Record of formation energy and volume per atom for crystals of space group P4/mmm that contain tin

This entry records the formation energy and volume per atom of 11 crystals of space group P4/mmm that contain tin. The values came from MACE-MPA-0 calculations run in MACE. Unlike the other columns, the mean atomic mass followed directly from the formula.

\begin{tabular}{lrrr}
\hline
crystal & formation energy (eV/atom) & volume per atom (Å³) & mean atomic mass (u) \\
\hline
SnPb & 0.143 & 31.90 & 163 \\
GeSnSe2 & -0.296 & 25.16 & 87 \\
CoPtSn4 & -0.276 & 21.60 & 121 \\
Pt5SiSn & -0.542 & 16.26 & 160 \\
ZnPt6Sn & -0.369 & 15.92 & 169 \\
La2SnPbO6 & -1.986 & 15.64 & 70 \\
La2HgSnO6 & -1.987 & 14.93 & 69 \\
La2CdSnO6 & -2.237 & 14.49 & 60 \\
Ba2SrSn3O9 & -2.333 & 14.39 & 57 \\
La2ZnSnO6 & -2.496 & 13.24 & 56 \\
Hf3SnO8 & -3.137 & 10.95 & 65 \\
\hline
\end{tabular}

The formation energy was highest for SnPb (0.143 eV/atom) and lowest for Hf3SnO8 (−3.137 eV/atom). In most cases, a crystal with a higher formation energy also showed a larger volume per atom.

Against this tendency, the volume per atom of CoPtSn4 (21.60 Å³) was smaller than that of GeSnSe2 (25.16 Å³), even though CoPtSn4 had the higher formation energy (−0.276 eV/atom against −0.296 eV/atom). The formation energy increased steadily down the group: La2ZnSnO6 −2.496 eV/atom, La2CdSnO6 −2.237 eV/atom, La2HgSnO6 −1.987 eV/atom.